This table holds calculated values of maximum gap near the Fermi level and substitution energy for 10 boron-doped crystals. The calculations used PBE and were run in Quantum ESPRESSO.

\begin{tabular}{lrrrr}
\hline
crystal & crystal structure & defect & max. gap near the Fermi level (eV) & substitution energy (eV) \\
\hline
SiO2 & I-4 & B-doped, cell of 36 atoms & 5.23 & 4.119 \\
MgHfSi2O7 & C2 & B-doped, cell of 33 atoms & 4.37 & 3.886 \\
Si3GeO8 & P-4 & B-doped, cell of 24 atoms & 4.27 & 4.033 \\
ZrHfSi2O8 & I-4 & B-doped, cell of 24 atoms & 3.89 & 4.102 \\
Si3N4 & Fd-3m & B-doped, cell of 28 atoms & 3.46 & 3.306 \\
Si3Ge3N8 & R3 & B-doped, cell of 28 atoms & 2.87 & 2.721 \\
GeO2 & P4\_12\_12 & B-doped, cell of 24 atoms & 2.86 & 0.418 \\
Zn2SiO4 & I-42d & B-doped, cell of 28 atoms & 2.49 & 3.677 \\
SiC & I-4m2 & B-doped, −1.2\% biaxial strain in the (001) plane, cell of 32 atoms & 1.31 & 2.212 \\
Si3GeSn2N8 & Imm2 & B-doped, cell of 28 atoms & 1.08 & 2.519 \\
\hline
\end{tabular}

B-doped SiO2 reaches the largest maximum gap near the Fermi level in the table (5.23 eV), while B-doped Si3GeSn2N8 has the smallest (1.08 eV). The substitution energy and the maximum gap near the Fermi level tend to move together. Where the substitution energy is higher, the maximum gap near the Fermi level is mostly larger too. Compare B-doped ZrHfSi2O8 and B-doped MgHfSi2O7: the substitution energy is 4.102 eV for B-doped ZrHfSi2O8 and 3.886 eV for B-doped MgHfSi2O7, while the maximum gap near the Fermi level is 3.89 eV and 4.37 eV. Against the tendency, the maximum gap near the Fermi level of B-doped ZrHfSi2O8 is smaller.

Each defect is neutral, and its energy assumes atoms are exchanged with the pure elements.